Point defects in crystals that contain oxygen: distance to the site's neighbours and change in volume per atom

Here we look at 11 point defects in crystals that contain oxygen. For each of them the table gives the distance to the site's neighbours and change in volume per atom, calculated with rev-vdW-DF2 in VASP.

```
crystal    crystal structure                      defect  mean distance to neighbours (Å)  change in volume (%)
Mg2H2O3                P-3m1   F-doped, cell of 28 atoms                             2.28                 24.66
WMoO6                 Pmn2_1                    4.17% Cl                             2.45                  9.78
MgPb2O3                 P4mm                    8.33% As                             2.60                  5.56
TiBrO                   Pmmn                    12.5% Te                             2.64                  2.90
Ge4S3O                    Pm                    6.25% In                             2.60                  1.15
NiH2O2                 P-3m1  Cr-doped, cell of 45 atoms                             2.01                  1.06
In2CdSnO6              P-3m1                    12.5% Hg                             2.34                  0.96
CrInCl2O2               Pmm2  Zn-doped, cell of 24 atoms                             2.26                  0.60
FeClO                   P2/c  Mn-doped, cell of 36 atoms                             1.88                 −0.14
CuSn3O4                 P4mm  Ga-doped, cell of 32 atoms                             1.91                 −0.54
VClO                    Pmmn                      25% Co                             2.23                 −1.57
```

Crystals with a larger change in volume per atom tend to have a larger distance to the site's neighbours as well. An exception is F-doped Mg2H2O3. Its change in volume per atom (24.66 %) is larger than that of Ge4S3O with 6.25% In (1.15 %), while its distance to the site's neighbours (2.28 Å) is smaller than that of Ge4S3O with 6.25% In (2.60 Å).

WMoO6 with 4.17% Cl and TiBrO with 12.5% Te also go against the tendency. WMoO6 with 4.17% Cl has the larger change in volume per atom of the two, 9.78 % compared with 2.90 %, but its distance to the site's neighbours of 2.45 Å is smaller than the 2.64 Å of TiBrO with 12.5% Te. The distance to the site's neighbours ranges from 1.88 Å for Mn-doped FeClO to 2.64 Å for TiBrO with 12.5% Te.